The surface energy and mean nearest-neighbour distance below are computed values. We got them with EAM in LAMMPS 22 Jul 2025, for 14 films with (100) faces.

```
crystal        crystal structure    film  surface energy (J/m²)  mean nearest-neighbour distance (Å)
Ag8Au(100)                I4/mmm   4.3 Å                  1.077                                2.779
AlCu(100)                   C2/m   8.8 Å                  1.199                                2.449
ZrTi(100)                   Pmmn  10.7 Å                  1.562                                2.979
FeNi3(100)                  Pmmn   8.0 Å                  1.572                                2.428
Fe3Co(100)                  Pmma   7.9 Å                  1.599                                2.446
FeNi6(100)                  C2/m  12.4 Å                  1.944                                2.474
CoNiCu(100)                 Imm2   6.1 Å                  2.012                                2.477
TiMo(100)                   Cmmm  14.3 Å                  2.015                                2.762
Co2NiPt3(100)               C2/m   6.5 Å                  2.323                                2.565
TaMo(100)                   Cmmm  11.2 Å                  2.490                                2.751
NiCu2(100)                  C2/m   7.6 Å                  2.594                                2.503
TaW(100)                    Cmmm   4.9 Å                  2.650                                2.753
WMo(100)                    Cmmm   4.8 Å                  2.762                                2.715
W5Mo2(100)                  Fmmm   6.3 Å                  2.840                                2.721
```

In this set of crystals, the mean nearest-neighbour distance and the surface energy don't show a clear connection. Which crystal has the highest surface energy? That's W5Mo2(100), at 2.840 J/m². The lowest belongs to Ag8Au(100), at 1.077 J/m².